## Minimum direct gap, ionisation energy and electron affinity for a set of sheets that contain hafnium

The minimum direct gap, ionisation energy and electron affinity of 11 sheets that contain hafnium were obtained from PBE calculations run in CP2K, and the results are tabulated here. Before these calculations, all structures had been relaxed with PBE+D3(BJ).

```
crystal            form  minimum direct gap (eV)  ionisation energy (eV)  electron affinity (eV)
HfS2           2 layers                    2.065                     6.5                   5.281
Hf3TiS8        3 layers                    0.642                     6.3                   5.689
HfSe2          5 layers                    1.438                     5.6                   5.132
Hf2TiSnS8  single layer                    0.905                     6.6                   5.927
HfIN           2 layers                    2.157                     5.0                   4.031
HfCdCl6    single layer                    3.771                     8.0                   4.312
ZrHfSe4        2 layers                    0.341                     5.6                   5.219
ZrHf2SeS5  single layer                    1.063                     6.3                   5.301
HfPt2S6    single layer                    1.444                     6.2                   4.824
HfSn2S6        2 layers                    1.413                     6.8                   5.874
ZrHfS4         2 layers                    1.070                     6.4                   5.389
```

The calculated minimum direct gap was largest for HfCdCl6 (3.771 eV) and smallest for ZrHfSe4 (0.341 eV). Crystals with a larger minimum direct gap mostly had a smaller electron affinity. The tendency did not hold for HfSn2S6 and ZrHfSe4. HfSn2S6 had a minimum direct gap of 1.413 eV and an electron affinity of 5.874 eV, while ZrHfSe4 had 0.341 eV and 5.219 eV, so the larger minimum direct gap came with the larger electron affinity. Of the crystals in the table, 3 contain zirconium. Their minimum direct gap averaged 0.825 eV, whereas the others averaged 1.729 eV.